### Results for films with (11-20) faces that contain sulfur: electron affinity and ionisation energy

This table gives calculated values, not measured ones: the electron affinity and ionisation energy of 14 films with (11-20) faces that contain sulfur, obtained with r2SCAN in VASP.

```
crystal            crystal structure                   film  electron affinity (eV)  ionisation energy (eV)
Ca3SeS2(11-20)                 P-6m2                  4.0 Å                     2.2                     5.5
NaLuS2(11-20)                   R-3m                  5.8 Å                     2.6                     4.8
Mg2SeS(11-20)                      –  8 Å, S at the surface                     2.9                     6.6
ZnS(11-20)                       R3m                  3.8 Å                     2.9                     6.4
Pb3Se2S(11-20)                 P-3m1                  4.3 Å                     3.0                     4.9
SnPb4TeS4(11-20)                 R3m                  4.2 Å                     3.1                     4.7
YTlS2(11-20)                    R-3m                  5.9 Å                     3.1                     4.4
Sn2Pb3Se4S(11-20)                R3m                  8.5 Å                     3.4                     4.6
Cd5SeS4(11-20)                   R3m                  4.2 Å                     3.7                     6.2
Cd2TeS(11-20)                    R3m                  6.5 Å                     3.8                     5.7
Hg2SeS(11-20)                   P3m1                  4.2 Å                     4.0                     5.6
Zn2Cd2HgS5(11-20)                R3m                  8.0 Å                     4.2                     6.2
ZnHgTeS(11-20)                  P3m1                  8.6 Å                     4.3                     5.8
Hg3TeS2(11-20)                  P3m1                  6.6 Å                     4.5                     5.5
```

The ionisation energy ranges from 4.4 eV for YTlS2(11-20) to 6.6 eV for Mg2SeS(11-20). Sorting by ionisation energy leaves the electron affinity without a recognizable pattern. For the 3 crystals that contain lead, the mean ionisation energy comes to 4.7 eV. The remaining crystals average 5.7 eV.